**Table of crystals of space group R3 that contain oxygen with density, formation energy, volume per atom and lattice parameter c**

The following table holds density, formation energy, volume per atom and lattice parameter c of 6 crystals of space group R3 that contain oxygen, as computed with PBEsol+D3(BJ) in SIESTA.

\begin{tabular}{lrrrr}
\hline
crystal & density (g/cm³) & formation energy (eV/atom) & volume per atom (Å³) & c (Å) \\
\hline
Al3GaO6 & 4.65 & -2.98 & 8.802 & 13.04 \\
Al3InO6 & 5.16 & -2.78 & 9.395 & 13.20 \\
LuAl3O6 & 6.20 & -3.36 & 9.418 & 13.08 \\
KLiBi2O6 & 6.79 & -1.25 & 13.700 & 14.38 \\
NaLiBi2O6 & 7.18 & -1.29 & 12.582 & 14.27 \\
LiAgBi2O6 & 8.06 & -0.99 & 12.947 & 14.30 \\
\hline
\end{tabular}

We see a general tendency for a higher density to go with a larger volume per atom. NaLiBi2O6 and KLiBi2O6 do not fit the tendency. With the higher density (7.18 g/cm³ against 6.79 g/cm³), NaLiBi2O6 still has the smaller volume per atom (12.582 Å³ against 13.700 Å³).

The density follows from two numbers: the mean atomic mass and the volume per atom. Dividing the first, in u, by the second, in Å³, and multiplying by 1.6605 gives g/cm³. LiAgBi2O6 has the highest density in the table, at 8.06 g/cm³, and Al3GaO6 the lowest, at 4.65 g/cm³.